**Crystals that contain calcium compared by minimum direct gaps**

Below are 9 crystals that contain calcium. Their minimum direct gaps were calculated using PBEsol+D3(BJ) as implemented in Quantum ESPRESSO 7.5. Before the calculations, the structures were relaxed using PBEsol. The mean atomic mass follows from the formula alone and needs no calculation.

| crystal | mean atomic mass (u) | minimum direct gap (eV) |
|---|---|---|
| CaZnC2O6 (R-3) | 23 | 4.98 |
| CaCO3 (R-3c) | 20 | 5.11 |
| CaBe2P2 (P-3m1) | 24 | 1.35 |
| CaZn2P2 (P-3m1) | 47 | 1.01 |
| Ca2Zn3O5 (R3m) | 36 | 1.27 |
| CaCdC2O6 (R-3) | 27 | 4.35 |
| CaSnB2O6 (R-3) | 28 | 4.23 |
| CaMgC2O6 (R-3) | 18 | 5.46 |
| CaCd2P2 (P-3m1) | 65 | 0.85 |

Crystals with a higher mean atomic mass tend to have a smaller minimum direct gap. One exception is CaCdC2O6, whose mean atomic mass of 27 u is higher than the 24 u of CaBe2P2, whilst its minimum direct gap, 4.35 eV, is larger than 1.35 eV.

Bear in mind that some of these crystals exist only on paper, and calculations of this kind do not tell us which can be made.